# Summary: electron affinity and minimum direct gap of films that contain oxygen

I calculated the electron affinity and minimum direct gap of 6 films that contain oxygen with PBEsol, using SIESTA, and the values are collected below. Before these calculations, the structures were relaxed with HSE06.

| crystal | crystal structure | film | electron affinity (eV) | minimum direct gap (eV) |
|---|---|---|---|---|
| LaNbO4(101) | I4_1/a | 4.9 Å | 2.08 | 4.428 |
| Sr3Al2O6(101) | I4/mmm | 7.4 Å | 1.93 | 3.168 |
| TiZnO3(10-11) | R-3 | 8.4 Å | 3.73 | 2.946 |
| SrSnO3(001) | Pnma | 8.6 Å | 4.40 | 1.224 |
| LaZnPO(100) | P4/nmm | 12.0 Å | 2.58 | 1.168 |
| AlWO4(110) | C2/m | 4.8 Å | 3.93 | 0.993 |

The minimum direct gap ranges from 0.993 eV for AlWO4(110) to 4.428 eV for LaNbO4(101). As a tendency, the crystals whose minimum direct gap is larger have a smaller electron affinity. One exception is LaNbO4(101): its minimum direct gap is larger than that of Sr3Al2O6(101) (4.428 eV against 3.168 eV), yet its electron affinity is larger (2.08 eV against 1.93 eV).